The following table gives calculated values for 12 crystals that contain tin: the minimum optical phonon frequency and Young's modulus, obtained with MACE-MPA-0 in MACE. The mean atomic mass is simply worked out from the formula, not obtained from the calculations.

```
crystal,structure,mean atomic mass (u),min. optical phonon at Γ (cm⁻¹),Young's modulus (GPa)
La2AgAu4Sn,R-3m,162,25.95,31.0
Au2SnBi,P-6m2,180,50.12,34.6
TiVSn2S8,C2/m,49,-77.14,59.2
HfSnS4,Imma,71,48.03,60.0
MgZnSn2O6,Cm,42,101.75,71.0
Cu2AgPd3Sn2,Pm,99,53.78,78.7
NiCu2Sn,Ama2,76,77.44,118.8
Co2NiSn2S2,C2/m,68,64.15,136.0
MgSnN2,R3m,43,119.66,148.2
ZrNbSnO6,P3m1,44,74.32,179.4
HfGeSn2O8,Cmm2,51,106.67,247.7
Si2GeSnO8,Cmmm,31,149.01,354.5
```

The Young's modulus mostly follows the minimum optical phonon frequency: crystals with a higher minimum optical phonon frequency generally show a higher Young's modulus. Not every pair follows the tendency. MgZnSn2O6 has the higher minimum optical phonon frequency (101.75 cm⁻¹, compared with 64.15 cm⁻¹ for Co2NiSn2S2), yet its Young's modulus is lower (71.0 GPa, compared with 136.0 GPa). Among the crystals, 3 contain sulfur. Their mean minimum optical phonon frequency is 11.68 cm⁻¹, while the other crystals have a mean of 84.30 cm⁻¹. Of the crystals in the table, Si2GeSnO8 has the highest minimum optical phonon frequency (149.01 cm⁻¹) and TiVSn2S8 has the lowest minimum optical phonon frequency (-77.14 cm⁻¹). When the table lists a phonon frequency below zero, that frequency is in fact imaginary, which tells us that the structure is not stable in this form.